Mean nearest-neighbour distance and maximum zone-centre phonon frequency without LO shift of crystals of two elements

The table lists the mean nearest-neighbour distance and maximum zone-centre phonon frequency without LO shift of 12 crystals of two elements, as calculated with SevenNet-0 in SevenNet.

| crystal | mean nearest-neighbour distance (Å) | max. phonon at Γ, no LO shift (cm⁻¹) |
|---|---|---|
| ThY (CsCl type) | 3.467 | 70.2 |
| Th2Ag (I4/mcm) | 3.124 | 134.0 |
| ReW7 (C2/m) | 2.734 | 134.1 |
| Al3Mo (Cu3Au type) | 2.790 | 198.7 |
| Co5Ir (C2/m) | 2.473 | 252.4 |
| HfPt5 (F-43m) | 2.762 | 261.9 |
| MgCu2 (cubic Laves) | 2.626 | 285.3 |
| Al2Ni (CdI2 type) | 2.476 | 394.2 |
| WS2 (Fd-3m) | 2.429 | 409.4 |
| NbN (rock salt) | 2.226 | 411.7 |
| Si3Sn2 (Cm) | 2.481 | 435.1 |
| SnO2 (P4_2/mnm) | 2.092 | 699.0 |

Where the mean nearest-neighbour distance is larger, the maximum zone-centre phonon frequency without LO shift is, as a rule, lower. An exception is formed by MgCu2 and Co5Ir: the mean nearest-neighbour distance of MgCu2 (2.626 Å) is larger than that of Co5Ir (2.473 Å), yet its maximum zone-centre phonon frequency without LO shift (285.3 cm⁻¹) is higher than that of Co5Ir (252.4 cm⁻¹). The maximum zone-centre phonon frequency without LO shift ranges from 70.2 cm⁻¹ for ThY to 699.0 cm⁻¹ for SnO2.